### Computed volume per atom and band gap for crystals that contain barium

For 9 crystals that contain barium, the table gives volume per atom and band gap as calculated with r2SCAN in VASP 6.6.1. The column of mean atomic mass follows from the formula alone.

| crystal | structure | volume per atom (Å³) | band gap (eV) | mean atomic mass (u) |
|---|---|---|---|---|
| Ba2TaInO6 | Fm-3m | 14.37 | 4.76 | 66.64 |
| BaSrTaAlO6 | F-43m | 12.27 | 4.09 | 52.89 |
| Ba3SrHf2O8 | Amm2 | 16.25 | 4.09 | 70.33 |
| BaO2 | Pa-3 | 19.03 | 3.02 | 56.44 |
| BaSc2HfO6 | P4/mmm | 12.88 | 1.89 | 50.17 |
| BaSr | P4/mmm | 61.97 | 0.00 | 112.48 |
| Ba2SnPbO6 | P4/mmm | 15.00 | 0.00 | 69.66 |
| Ba2Ni5Ge4 | C2/m | 19.14 | 0.00 | 78.06 |
| BaCaPd4Bi4 | I4/mmm | 26.60 | 0.00 | 143.90 |

The volume per atom is largest for BaSr (61.97 Å³) and smallest for BaSrTaAlO6 (12.27 Å³). In most cases, the volume per atom is larger where the mean atomic mass is higher. Against the trend, the volume per atom of Ba2SnPbO6 (15.00 Å³) is smaller than that of BaO2 (19.03 Å³), even though the mean atomic mass of Ba2SnPbO6 is higher, 69.66 u against 56.44 u. A mean volume per atom of 14.97 Å³ belongs to the 6 crystals that contain oxygen. For the remaining crystals it is 35.90 Å³.